## Calculated elastic constant C11, lattice parameter a, bulk modulus and shear modulus of crystals with the bcc structure

The table lists the elastic constant C11, lattice parameter a, bulk modulus and shear modulus of 14 crystals with the bcc structure, which I calculated with PET-MAD-S 1.6 in UPET.

```
crystal	C11 (GPa)	a (Å)	bulk modulus (GPa)	shear modulus (GPa)
W	410	3.171	233.72	125.8
Cr	393	2.839	156.40	123.1
Mo	309	3.162	174.01	102.0
Ta	167	3.310	136.25	35.8
V	181	2.998	121.66	24.8
Mg	41	3.557	37.27	16.7
Ca	22	4.407	19.31	8.3
Nb	143	3.316	106.70	7.9
Ba	14	5.013	8.71	6.5
Li	13	3.496	11.82	4.5
Sr	16	4.813	15.24	4.4
Na	11	4.222	8.71	3.4
Tl	29	3.938	27.28	3.1
K	4	5.322	3.34	1.3
```

The elastic constant C11 and the bulk modulus tend to go together: a higher elastic constant C11 mostly comes with a higher bulk modulus. Cr and Mo go against this. Cr has the higher elastic constant C11 of the two (393 GPa against 309 GPa), but its bulk modulus of 156.40 GPa is lower than the 174.01 GPa of Mo. The bulk modulus ranges from 3.34 GPa for K to 233.72 GPa for W.